10 crystals that contain lithium. Columns: bulk modulus, longitudinal speed of sound, Poisson's ratio and volume per atom. Values calculated with SevenNet-l3i5, run in SevenNet.

| crystal | structure | bulk modulus (GPa) | longitudinal speed of sound (km/s) | Poisson's ratio | volume per atom (Å³) |
|---|---|---|---|---|---|
| Li8GeO6 | R-3 | 95 | 7.6 | 0.249 | 8.4 |
| Li5Br4Cl | I4/mmm | 28 | 3.9 | 0.262 | 20.3 |
| Li4VMnCo2P4 | I-42m | 74 | 5.8 | 0.267 | 13.8 |
| CsLiTa2O6 | P4/mmm | 183 | 6.5 | 0.275 | 13.3 |
| LiTa2AgO6 | R32 | 144 | 5.4 | 0.289 | 11.8 |
| LiAlSi | P4/nmm | 35 | 5.4 | 0.305 | 18.0 |
| Li2ZnSiS4 | Pmn2_1 | 43 | 5.2 | 0.311 | 19.8 |
| Li2VSe2 | P-4m2 | 31 | 3.7 | 0.317 | 21.1 |
| Li4NbZn3O8 | R-3m | 93 | 5.3 | 0.359 | 9.9 |
| CaLiAlAu | F-43m | 51 | 3.4 | 0.381 | 19.0 |

The largest volume per atom belongs to Li2VSe2 (21.1 Å³) and the smallest to Li8GeO6 (8.4 Å³). Crystals with a larger volume per atom mostly have a lower bulk modulus. CsLiTa2O6 and Li8GeO6 go against the trend. Volume per atom: 13.3 Å³ and 8.4 Å³. Bulk modulus: 183 GPa and 95 GPa, so the bulk modulus of CsLiTa2O6 is higher. The 4 crystals that contain oxygen average 10.9 Å³ in volume per atom. The others average 18.7 Å³.